Crystals of space group Pm that contain nickel, lattice parameter c, mean nearest-neighbour distance, formation energy and lattice parameter b

The table below lists 13 crystals of space group Pm that contain nickel with their lattice parameter c, mean nearest-neighbour distance, formation energy and lattice parameter b. All values were calculated with LDA in SIESTA.

```
crystal        c (Å)  mean nearest-neighbour distance (Å)  formation energy (eV/atom)  b (Å)
ZrHf2Ti3Al2Ni  7.524                                2.633                       -0.29   3.13
ZrHfNiP        7.304                                2.451                       -1.08   3.56
Hf3NiSi4       6.613                                2.453                       -0.65   3.75
VNi3Si3Ge      6.096                                2.322                       -0.41   2.86
Ni2Ir2SiGe3    6.063                                2.374                       -0.40   3.54
NiPdIr2SiGe3   6.058                                2.400                       -0.44   3.51
NiPd2PtGe4     6.037                                2.429                       -0.42   3.56
Ni2PdRuSi4     6.022                                2.304                       -0.63   3.05
NiPt2RuSi4     5.994                                2.356                       -0.70   3.35
CoNiPt2Si4     5.815                                2.291                       -0.70   3.38
Ni3PdSi2Ge2    5.779                                2.310                       -0.44   3.39
Co2NiPtSi4     5.770                                2.264                       -0.67   3.29
Ni2PdPtSi4     5.767                                2.305                       -0.63   3.40
```

On the whole, a larger mean nearest-neighbour distance tends to come with a larger lattice parameter c. An exception: NiPd2PtGe4 has a mean nearest-neighbour distance of 2.429 Å and VNi3Si3Ge one of 2.322 Å, so the mean nearest-neighbour distance of NiPd2PtGe4 is larger. Even so, the lattice parameter c of NiPd2PtGe4 (6.037 Å) is smaller than that of VNi3Si3Ge (6.096 Å). A calculation of this kind doesn't tell us whether a crystal can be made. Some of the crystals listed here exist only on paper.